# Lattice parameter a and effective electron mass for a set of crystals of space group P-4m2 that contain phosphorus

The table below lists 12 crystals of space group P-4m2 that contain phosphorus with their lattice parameter a and effective electron mass, all calculated with r2SCAN in VASP.

```
crystal	a (Å)	electron mass (mₑ)
CdSnP2	4.12	0.05
In3AgP2Se2	4.19	0.06
GaIn5P6	4.12	0.09
NaIn3P2Te2	4.31	0.12
LiIn3P2Te2	4.30	0.12
KIn3P2Te2	4.33	0.13
AlGaIn2P4	4.01	0.15
Al2SbP	4.11	0.27
Al2AsP	3.94	0.30
B2PN	2.90	0.31
YGaP2	4.08	0.40
AlBP2	3.49	0.44
```

- The effective electron mass and the lattice parameter a mostly move in opposite directions here. A crystal with a larger effective electron mass usually has a smaller lattice parameter a.
- One exception is KIn3P2Te2 compared with CdSnP2: KIn3P2Te2 has the larger effective electron mass of the two (0.13 mₑ against 0.05 mₑ), yet its lattice parameter a is larger (4.33 Å against 4.12 Å).
- We can follow one group of the periodic table in the series LiIn3P2Te2 4.30 Å, NaIn3P2Te2 4.31 Å, KIn3P2Te2 4.33 Å. With each step down, the lattice parameter a rises.
- Among the 6 crystals that contain indium, the mean lattice parameter a comes to 4.21 Å. The other crystals reach a mean of 3.77 Å.
- The lattice parameter a is largest for KIn3P2Te2 (4.33 Å) and smallest for B2PN (2.90 Å).